We run VASP 6.6.1 with PBEsol on 10 crystals of four elements and report their calculated effective electron mass, static permittivity and refractive index in the table.

```
crystal	structure	electron mass (mₑ)	static relative permittivity	long-wavelength refractive index
CsKMg2F6	Fm-3m	0.467	7.47	1.517
SrBiSbO6	P312	0.428	10.43	2.002
ScAl2GaN4	Cm	0.289	10.52	2.362
BaNa2SiSe4	I-42m	0.435	11.40	2.263
BaCaC2O6	R-3m	0.763	12.26	1.688
Sc3Al2InN6	P31m	0.300	12.72	2.511
BaSr5H3N3	P31m	0.619	16.44	2.559
ZrWMoO8	Cm	0.838	16.82	2.022
Ba2SrSeO6	Fm-3m	0.491	19.22	2.045
La2LuAlO6	C2/m	1.069	28.27	2.200
```

Crystals with a larger effective electron mass mostly have a higher static permittivity as well. CsKMg2F6 and Sc3Al2InN6 run against this tendency: CsKMg2F6 has the larger effective electron mass of the two (0.467 mₑ against 0.300 mₑ), yet its static permittivity, 7.47, is lower than that of Sc3Al2InN6, 12.72.

The effective electron mass ranges from 0.289 mₑ for ScAl2GaN4 to 1.069 mₑ for La2LuAlO6. For the 5 crystals that contain oxygen, the mean effective electron mass is 0.718 mₑ, while the remaining crystals average 0.422 mₑ.